Listed here are 14 crystals that contain molybdenum together with their bulk modulus and product of resistivity and mean free path, each obtained from a PBEsol calculation in the unnamed code.

```
crystal     structure  bulk modulus (GPa)  resistivity × mean free path (×10⁻¹⁶ Ω m²)
NbMoSi4          C2/m               199.7                                        17.9
TiMoSi           Fmmm               202.1                                        13.0
ZrTa2MoSi2       Fmm2               204.9                                        20.8
TiMo2       CdI2 type               215.7                                         6.6
TaNbMoP3          P-6               215.9                                        15.1
Ta3MoSi2         Fmm2               232.7                                        11.8
RuMoSiC          P3m1               260.5                                        10.2
NbWMo2           Cmmm               264.2                                         8.4
Mo2SiC          P-6m2               274.8                                        14.5
TaWMo4           Cmmm               277.7                                         8.3
WMoC           Pmn2_1               334.9                                         8.2
PtIrWMo          Pmm2               335.6                                         9.9
TaMo2C2N        P-3m1               343.2                                         7.8
WMoN2            Pmm2               390.5                                         6.2
```

The product of resistivity and mean free path is largest for ZrTa2MoSi2 and smallest for WMoN2, with values of 20.8 ×10⁻¹⁶ Ω m² and 6.2 ×10⁻¹⁶ Ω m². As a rule, though with some exceptions, the crystals with the higher bulk moduli have the smaller products of resistivity and mean free path. Mo2SiC goes against this trend. Its bulk modulus is higher than that of TiMo2, 274.8 GPa against 215.7 GPa. Yet its product of resistivity and mean free path is larger, 14.5 ×10⁻¹⁶ Ω m² against 6.6 ×10⁻¹⁶ Ω m². A similar bulk modulus does not mean a similar product of resistivity and mean free path here: TiMoSi and ZrTa2MoSi2 have bulk moduli of 202.1 GPa and 204.9 GPa, but products of resistivity and mean free path of 13.0 ×10⁻¹⁶ Ω m² and 20.8 ×10⁻¹⁶ Ω m². For the 6 crystals in the table that contain silicon, the mean product of resistivity and mean free path comes to 14.7 ×10⁻¹⁶ Ω m². The remaining crystals have a mean of 8.8 ×10⁻¹⁶ Ω m².